## Calculated change in volume per atom and distance to the site's neighbours of point defects in crystals that contain selenium

For 11 point defects in crystals that contain selenium, the change in volume per atom and distance to the site's neighbours were calculated with optB88-vdW, using SIESTA, and the results are collected in the following table.

\begin{tabular}{lrrrr}
\hline
crystal & crystal structure & defect & change in volume (\%) & mean distance to neighbours (Å) \\
\hline
Sn2Se3S & P2\_1/m & 25\% In & -3.28 & 2.7724 \\
CrMoSe2S2 & P3m1 & 12.5\% P & -1.69 & 2.4312 \\
TiSnSe4 & P3m1 & As-doped, cell of 24 atoms & -1.08 & 2.5981 \\
Ta2Mo2Se7S & P3m1 & 14.3\% As & -0.62 & 2.5565 \\
InAgSe2 & I-42d & 25\% Zn & 0.08 & 2.5410 \\
Cd6Se5S & P3m1 & Te-doped, cell of 36 atoms & 1.10 & 2.8141 \\
HgSe & P3\_221 & Te-doped, cell of 24 atoms & 1.70 & 2.7807 \\
Bi5SbTe5Se4 & P3m1 & 8.33\% I & 1.88 & 3.2588 \\
Sn4Se3S5 & P3m1 & 25\% Bi & 1.97 & 2.8936 \\
Mo4Te2Se3S3 & P3m1 & 8.33\% Sb & 3.03 & 2.7227 \\
NaLiCu2Se2 & P4mm & 25\% Br & 13.99 & 3.1959 \\
\hline
\end{tabular}

Of the crystals listed, Bi5SbTe5Se4 with 8.33% I has the largest distance to the site's neighbours (3.2588 Å), while CrMoSe2S2 with 12.5% P has the smallest distance to the site's neighbours (2.4312 Å). A tendency can be seen in the table: where the distance to the site's neighbours is larger, the change in volume per atom is usually larger too. The trend does not hold for Sn2Se3S with 25% In and InAgSe2 with 25% Zn: although Sn2Se3S with 25% In has the larger distance to the site's neighbours of the two (2.7724 Å against 2.5410 Å), its change in volume per atom of −3.28 % is smaller than the 0.08 % of InAgSe2 with 25% Zn. The 3 crystals that contain molybdenum have a mean distance to the site's neighbours of 2.5701 Å, whereas the mean for the others is 2.8568 Å.